The following table covers 11 point defects in crystals that contain antimony. Their outward shift of the neighbours and maximum shift of a host atom are not measured values but results of PET-OMat-S+D3(BJ) calculations that I carried out with UPET 0.3.1.

\begin{tabular}{lrrrr}
\hline
crystal & crystal structure & defect & mean outward shift of neighbours (Å) & max. shift of a host atom (Å) \\
\hline
NbSbI4Cl4 & Imm2 & Nb-on-I antisite (1-fold site), cell of 30 atoms & 0.329 & 1.856 \\
Sb4SeS5 & Cm & Se-on-Sb antisite (site 2 of 4), cell of 30 atoms & 0.100 & 0.434 \\
AlSb & Cmc2\_1 & Al-on-Sb antisite, −1\% biaxial strain in the (10-10) plane, cell of 32 atoms & -0.101 & 0.117 \\
InAlSb2 & P-4m2 & In vacancy, cell of 31 atoms & -0.475 & 0.502 \\
Bi2SbTe3 & P3m1 & Bi vacancy (site 3 of 4), cell of 35 atoms & -0.399 & 0.424 \\
BiSbTe3 & – & Bi-on-Sb antisite, sheet, cell of 20 atoms & 0.059 & 0.085 \\
Bi2Sb2Te3S3 & Cm & S vacancy (1-fold site), cell of 29 atoms & -0.373 & 0.387 \\
Sb4Te5Se & C2/m & Te vacancy (site 3 of 3), cell of 29 atoms & -0.196 & 0.344 \\
Ga4SbAs3 & Amm2 & As vacancy (site 1 of 2), cell of 31 atoms & -0.227 & 1.028 \\
Al4B2Sb3As3 & P3m1 & As-on-Sb antisite (next to 3 Al and 1 B), cell of 36 atoms & -0.164 & 0.167 \\
Sb3AsTe3Se3 & Cm & As-on-Sb antisite (site 3 of 3), cell of 30 atoms & -0.109 & 0.158 \\
\hline
\end{tabular}

No clear trend links the outward shifts of the neighbours in the table to the maximum shifts of a host atom. Among these crystals, the outward shift of the neighbours reaches its maximum of 0.329 Å for the Nb-on-I antisite in NbSbI4Cl4 and its minimum of -0.475 Å for the In vacancy in InAlSb2.